Calculated mean nearest-neighbour distance, density and formation energy of crystals of four elements

Below are calculated values of mean nearest-neighbour distance, density and formation energy for 13 crystals of four elements. All calculations used r2SCAN in VASP.

```
crystal               mean nearest-neighbour distance (Å)  density (g/cm³)  formation energy (eV/atom)
Ca3HfMoO7 (I4mm)                                   2.1028              5.3                     -3.0661
K3TaNb2O9 (Amm2)                                   2.0885              5.4                     -2.8676
Ba2ZrPbO6 (Fm-3m)                                  2.2752              7.3                     -2.8102
Li2MoGeO6 (R-3)                                    1.9044              4.9                     -2.1161
HfTiSnN3 (I4mm)                                    2.2037              9.2                     -0.9544
Mg2CrMoN4 (P-3m1)                                  2.0802              5.7                     -0.9524
SrGeTeS6 (P-31c)                                   2.4645              3.6                     -0.4663
ZnCu2GeSe4 (Ama2)                                  2.4010              5.5                     -0.4365
MgCdHg8Se10 (P3m1)                                 2.6639              7.2                     -0.4032
Sn3TeSeS (P3m1)                                    2.9055              5.8                     -0.3463
AlInSbAs (P-4m2)                                   2.6089              4.9                     -0.3328
In8Sb6AsP (Imm2)                                   2.7226              5.5                     -0.2477
Cd3Ag2Au3Pd4 (P-3m1)                               2.7752             12.7                     -0.2466
```

Crystals with a higher formation energy mostly have a larger mean nearest-neighbour distance as well. Compare Li2MoGeO6 and Ca3HfMoO7. The formation energy is -2.1161 eV/atom for Li2MoGeO6 and -3.0661 eV/atom for Ca3HfMoO7, and the mean nearest-neighbour distance is 1.9044 Å for Li2MoGeO6 and 2.1028 Å for Ca3HfMoO7. The crystal with the higher formation energy thus has the smaller mean nearest-neighbour distance, against the tendency. Sn3TeSeS has the largest mean nearest-neighbour distance in the table, 2.9055 Å, and Li2MoGeO6 the smallest, 1.9044 Å.